Table of density, band gap and lattice parameter a for crystals with the zinc-blende structure

The following density, band gap and lattice parameter a of 12 crystals with the zinc-blende structure were calculated with GPAW at the RPBE level. Unlike the other columns, the mean atomic mass follows directly from the formula.

```
crystal  density (g/cm³)  band gap (eV)  a (Å)  mean atomic mass (u)
WC                12.379           0.00  4.719                  97.9
TiC                3.683           0.52  4.762                  29.9
TaC               11.186           0.00  4.857                  96.5
BeS                2.280           3.33  4.928                  20.5
InN                6.525           0.00  5.081                  64.4
SnC                6.489           0.53  5.115                  65.4
BeSe               4.079           2.85  5.233                  44.0
AlP                2.256           1.75  5.547                  29.0
BeTe               4.852           2.19  5.718                  68.3
TiGe               3.892           0.30  5.902                  60.2
GaSb               5.142           0.00  6.277                  95.7
RbF                2.626           4.60  6.417                  52.2
```

The band gap tends to run against the density: a higher density usually comes with a smaller band gap. Compare BeTe with TiC: the density is 4.852 g/cm³ against 3.683 g/cm³, while the band gap is 2.19 eV against 0.52 eV, so the band gap of BeTe is larger despite its higher density. Averaged over the 3 crystals that contain beryllium, the band gap is 2.79 eV, compared with 0.86 eV for the rest.